# Comparison of crystals of space group R-3m by volume per atom and density

Runs with PBEsol in the unnamed plane-wave code give the volume per atom and density of 20 crystals of space group R-3m shown below. The atomic mass column needs no calculation. Each value derives from the formula.

| crystal | mean atomic mass (u) | volume per atom (Å³) | density (g/cm³) |
|---|---|---|---|
| Hf2CN | 95.75 | 11.84 | 13.4 |
| RuMo | 98.51 | 14.36 | 11.4 |
| La2Zn17 | 73.12 | 15.92 | 7.6 |
| Hf3Sb2 | 155.80 | 23.26 | 11.1 |
| Li4NbZn3O8 | 27.80 | 9.39 | 4.9 |
| ZnPb6Te7 | 157.27 | 31.75 | 8.2 |
| LiScS2 | 29.00 | 17.27 | 2.8 |
| Zr2Hf2GeO10 | 51.47 | 10.44 | 8.2 |
| Pt4GeS5 | 101.33 | 15.80 | 10.7 |
| Sc2Ni3S2 | 47.16 | 14.52 | 5.4 |
| Bi | 208.98 | 34.42 | 10.1 |
| HfNiSi4 | 58.25 | 15.22 | 6.4 |
| La2YH6F3 | 35.81 | 15.92 | 3.7 |
| Cs3RbI2Br2 | 112.23 | 49.08 | 3.8 |
| CoNi2IrSi8 | 49.43 | 13.41 | 6.1 |
| LiYSe2 | 63.45 | 22.23 | 4.7 |
| TaNbSi2 | 82.51 | 16.58 | 8.3 |
| Fe4N | 47.48 | 9.72 | 8.1 |
| Bi4Se3 | 153.26 | 29.61 | 8.6 |
| InCuTe2 | 108.39 | 23.94 | 7.5 |

The largest volume per atom belongs to Cs3RbI2Br2 (49.08 Å³), the smallest to Li4NbZn3O8 (9.39 Å³). A higher mean atomic mass mostly goes with a larger volume per atom. Compare Hf2CN with LiScS2: the mean atomic mass of Hf2CN is higher at 95.75 u (against 29.00 u), but its volume per atom of 11.84 Å³ is smaller than the 17.27 Å³ of LiScS2. Pt4GeS5 and LiYSe2 likewise go against the tendency. The mean atomic mass of Pt4GeS5 is higher (101.33 u against 63.45 u), while its volume per atom is smaller (15.80 Å³ against 22.23 Å³ for LiYSe2).